We ran r2SCAN calculations in the unnamed plane-wave code for 11 point defects in crystals that contain indium. The table shows the resulting maximum gap near the Fermi level and substitution energy.

| crystal | crystal structure | defect | max. gap near the Fermi level (eV) | substitution energy (eV) |
|---|---|---|---|---|
| Sc3InN4 | Pmm2 | Mg-doped, +2% biaxial strain in the (001) plane, cell of 32 atoms | 1.8 | 3.5 |
| Sc2GaInO6 | R3 | Sn-doped, cell of 40 atoms | 3.6 | 2.6 |
| AlIn5As6 | Cm | Si-doped, cell of 24 atoms | 0.3 | 1.9 |
| ScGa2InO6 | R3 | Al-doped, cell of 40 atoms | 3.5 | 1.7 |
| GaInSe2 | – | Hg-doped, sheet, cell of 32 atoms | 1.9 | 1.5 |
| CuInS2 | P-4m2 | Pb-doped, cell of 32 atoms | 0.7 | 1.5 |
| ScInN2 | Pmn2_1 | S-doped, cell of 32 atoms | 1.8 | 0.6 |
| InCuTe2 | I-42d | Ag-doped, cell of 32 atoms | 0.4 | 0.0 |
| InS | – | Ga-doped, sheet, cell of 36 atoms | 2.1 | 0.0 |
| InGaZnO4 | R3m | Si-doped, cell of 28 atoms | 1.8 | -0.6 |
| Sc2GaIn2N5 | R3m | O-doped, cell of 40 atoms | 1.5 | -2.4 |

We find no clear link between substitution energy and maximum gap near the Fermi level in this data. Group the crystals by whether they contain oxygen. The 3 that do have a mean maximum gap near the Fermi level of 3.0 eV. Those that do not have a mean of 1.3 eV. We treat neutral defects only. The energies assume exchange of atoms with the pure elements.